# Table of formation energy, lattice parameter a and band gap on the k-point mesh for crystals of space group Imma that contain oxygen

This table covers formation energy, lattice parameter a and band gap on the k-point mesh for 11 crystals of space group Imma that contain oxygen. The numbers come from calculations. They were run in VASP 6.6.1 with PBE+U. Gaps under 0.1 eV are given as zero.

<table>
<tr><th>crystal</th><th>formation energy (eV/atom)</th><th>a (Å)</th><th>gap on the k-point mesh (eV)</th></tr>
<tr><td>Mn2SnO4</td><td>-2.065</td><td>6.306</td><td>0.16</td></tr>
<tr><td>LiTiFeO4</td><td>-2.629</td><td>5.961</td><td>1.85</td></tr>
<tr><td>ScCrAgO4</td><td>-2.309</td><td>6.116</td><td>0.00</td></tr>
<tr><td>TiVCoO4</td><td>-2.517</td><td>6.011</td><td>0.00</td></tr>
<tr><td>CoCuGeO4</td><td>-1.514</td><td>5.858</td><td>0.00</td></tr>
<tr><td>Na2CrFeO4</td><td>-2.005</td><td>6.218</td><td>2.37</td></tr>
<tr><td>TiFeAgO4</td><td>-2.082</td><td>6.144</td><td>0.96</td></tr>
<tr><td>LiFe2AgO4</td><td>-1.432</td><td>6.165</td><td>0.42</td></tr>
<tr><td>LiMn2O4</td><td>-2.078</td><td>5.779</td><td>0.47</td></tr>
<tr><td>CrCoNiO4</td><td>-1.667</td><td>5.812</td><td>1.85</td></tr>
<tr><td>MnGaFeO4</td><td>-2.023</td><td>6.066</td><td>1.59</td></tr>
</table>

In this set, the lattice parameter a does not follow the formation energy in any clear way. The top value of the lattice parameter a belongs to Mn2SnO4: 6.306 Å. The bottom value belongs to LiMn2O4: 5.779 Å. 3 of the crystals contain cobalt. Their mean lattice parameter a is 5.894 Å. For the others it is 6.094 Å. Keep one limit in mind. The calculations do not show which crystals can be made. Some exist only in theory.